### Calculated net spin moment per atom and band gap on the k-point mesh of crystals that contain oxygen

The net spin moment per atom and band gap on the k-point mesh of 10 crystals that contain oxygen were calculated with r2SCAN in VASP 6.6.1, and the results are collected in the following table. The crystal structures used here had been relaxed beforehand with another method, PBE+U. A gap below 0.1 eV counts as zero.

```json
[
  {"crystal": "V2Zn2O7", "structure": "C2/c", "net moment per atom (μB)": 0.00, "gap on the k-point mesh (eV)": 2.6},
  {"crystal": "ZnNiTe3O8", "structure": "C2", "net moment per atom (μB)": 0.00, "gap on the k-point mesh (eV)": 2.6},
  {"crystal": "HfMn2O4", "structure": "P4_122", "net moment per atom (μB)": 0.00, "gap on the k-point mesh (eV)": 2.0},
  {"crystal": "Fe2Ni3GeO8", "structure": "P6_3mc", "net moment per atom (μB)": 0.29, "gap on the k-point mesh (eV)": 1.5},
  {"crystal": "NaLiCo2O3", "structure": "P2_12_12_1", "net moment per atom (μB)": 0.00, "gap on the k-point mesh (eV)": 0.9},
  {"crystal": "La2MgVO6", "structure": "R-3", "net moment per atom (μB)": 0.10, "gap on the k-point mesh (eV)": 0.6},
  {"crystal": "Ca2Ta3Ni2O10", "structure": "Fmm2", "net moment per atom (μB)": 0.13, "gap on the k-point mesh (eV)": 0.0},
  {"crystal": "NiRhPb3O6", "structure": "R-3c", "net moment per atom (μB)": 0.09, "gap on the k-point mesh (eV)": 0.0},
  {"crystal": "Sr3Nb2FeO9", "structure": "P-3m1", "net moment per atom (μB)": 0.27, "gap on the k-point mesh (eV)": 0.0},
  {"crystal": "NiPbBO4", "structure": "Ccc2", "net moment per atom (μB)": 0.34, "gap on the k-point mesh (eV)": 0.0}
]
```

As a rule, though not without exceptions, a larger band gap on the k-point mesh goes together with a smaller net spin moment per atom in this table. Fe2Ni3GeO8 and NiRhPb3O6 go against this tendency. Fe2Ni3GeO8 has the larger band gap on the k-point mesh (1.5 eV against 0.0 eV), yet its net spin moment per atom is larger: 0.29 μB against 0.09 μB.